**Work function and density of states near the Fermi level of films that contain aluminium**

This section reports calculated work function and density of states near the Fermi level for 10 films that contain aluminium. All values come from PBEsol+D3(BJ) calculations carried out in GPAW. Each structure had already been relaxed with PBEsol, and these calculations were performed on the resulting geometries.

<table>
<tr><th>crystal</th><th>crystal structure</th><th>film</th><th>work function (eV)</th><th>DOS within 0.2 eV of the Fermi level (states/eV per atom)</th></tr>
<tr><td>Al2SbAs(110)</td><td>–</td><td>8 Å, As at the surface</td><td>4.897</td><td>0.254</td></tr>
<tr><td>Al5Cu4Ag(010)</td><td>Cm</td><td>6.1 Å</td><td>4.664</td><td>0.301</td></tr>
<tr><td>Al2Cu(110)</td><td>antifluorite</td><td>8.1 Å</td><td>4.530</td><td>0.475</td></tr>
<tr><td>SrAlGe(11-20)</td><td>–</td><td>11 Å, Al at the surface</td><td>3.787</td><td>0.451</td></tr>
<tr><td>AlSb(110)</td><td>–</td><td>8 Å, Sb at the surface</td><td>4.894</td><td>0.400</td></tr>
<tr><td>Al2BiSb(110)</td><td>–</td><td>8 Å, Bi at the surface</td><td>4.508</td><td>0.352</td></tr>
<tr><td>Sr5Al3Ga2Ge5(11-20)</td><td>–</td><td>11 Å, Ga at the surface</td><td>3.812</td><td>0.460</td></tr>
<tr><td>Mg4AlSb(11-20)</td><td>R-3m</td><td>7.0 Å</td><td>3.949</td><td>0.454</td></tr>
<tr><td>AlGaAu(110)</td><td>half-Heusler</td><td>8.5 Å</td><td>4.691</td><td>0.446</td></tr>
<tr><td>BaAl4(100)</td><td>I4/mmm</td><td>6.8 Å</td><td>3.678</td><td>0.627</td></tr>
</table>

The largest work function in the table belongs to Al2SbAs(110) (4.897 eV). The smallest work function belongs to BaAl4(100) (3.678 eV). As a rule, though not without exceptions, the crystals with a higher density of states near the Fermi level are those with a smaller work function. An exception is Al2Cu(110) compared with SrAlGe(11-20): although the density of states near the Fermi level of Al2Cu(110) is higher (0.475 states/eV per atom against 0.451 states/eV per atom), its work function is larger (4.530 eV against 3.787 eV). SrAlGe(11-20) and AlGaAu(110) have almost the same density of states near the Fermi level (0.451 states/eV per atom and 0.446 states/eV per atom) but a clearly different work function (3.787 eV and 4.691 eV).